Ionisation energy, electron affinity and minimum direct gap across a set of films that contain arsenic

The table below lists the calculated ionisation energy, electron affinity and minimum direct gap of 17 films that contain arsenic, obtained with PBE0@PBE in GPAW 26.7.0. We used crystal structures relaxed earlier with PBEsol.

<table>
<tr><th>crystal</th><th>crystal structure</th><th>film</th><th>ionisation energy (eV)</th><th>electron affinity (eV)</th><th>minimum direct gap (eV)</th></tr>
<tr><td>K4ZnAs2(11-20)</td><td>R-3m</td><td>8.5 Å</td><td>3.6</td><td>2.16</td><td>1.48</td></tr>
<tr><td>Al2GaAs2P(11-20)</td><td>P3m1</td><td>5.9 Å</td><td>6.1</td><td>4.51</td><td>1.77</td></tr>
<tr><td>In2SbAs(110)</td><td>–</td><td>9 Å, Sb at the surface</td><td>5.1</td><td>3.26</td><td>1.86</td></tr>
<tr><td>Al7Sb2As5(110)</td><td>–</td><td>14 Å, Sb at the surface</td><td>5.4</td><td>3.96</td><td>2.22</td></tr>
<tr><td>AlGaIn3As5(010)</td><td>Cm</td><td>8.4 Å</td><td>5.7</td><td>3.46</td><td>2.25</td></tr>
<tr><td>GaIn2AsP2(100)</td><td>Imm2</td><td>8.2 Å</td><td>5.8</td><td>3.33</td><td>2.56</td></tr>
<tr><td>AlGa2As3(010)</td><td>Imm2</td><td>18.1 Å</td><td>5.8</td><td>3.62</td><td>2.58</td></tr>
<tr><td>AlInAsP(010)</td><td>Pm</td><td>14.3 Å</td><td>6.0</td><td>3.78</td><td>2.61</td></tr>
<tr><td>In2AsP(11-20)</td><td>P3m1</td><td>6.3 Å</td><td>6.0</td><td>3.69</td><td>2.62</td></tr>
<tr><td>GaAlAs2(010)</td><td>Pmc2_1</td><td>6.9 Å</td><td>5.9</td><td>3.17</td><td>2.76</td></tr>
<tr><td>Ga3As2P(11-20)</td><td>P3m1</td><td>7.9 Å</td><td>5.8</td><td>3.48</td><td>2.86</td></tr>
<tr><td>Al4AsP3(010)</td><td>Cm</td><td>7.8 Å</td><td>6.5</td><td>3.80</td><td>2.94</td></tr>
<tr><td>Al2InAsP2(100)</td><td>Imm2</td><td>8.0 Å</td><td>6.2</td><td>3.54</td><td>2.97</td></tr>
<tr><td>AlGaIn2As3P(010)</td><td>Cm</td><td>4.1 Å</td><td>6.1</td><td>3.06</td><td>3.23</td></tr>
<tr><td>Al2In2As3P(010)</td><td>Cm</td><td>4.1 Å</td><td>6.2</td><td>3.08</td><td>3.27</td></tr>
<tr><td>Ga2AsP(11-20)</td><td>P3m1</td><td>3.9 Å</td><td>6.4</td><td>3.14</td><td>3.30</td></tr>
<tr><td>AgAsO2(001)</td><td>C2</td><td>18.9 Å</td><td>6.5</td><td>2.24</td><td>4.54</td></tr>
</table>

Looking down the table, the crystals with a larger minimum direct gap mostly show a higher ionisation energy as well. Still, there are departures from the trend, such as Ga3As2P(11-20) and Al2GaAs2P(11-20). Here Ga3As2P(11-20) has the larger minimum direct gap, at 2.86 eV against 1.77 eV, while its ionisation energy is lower, at 5.8 eV against 6.1 eV.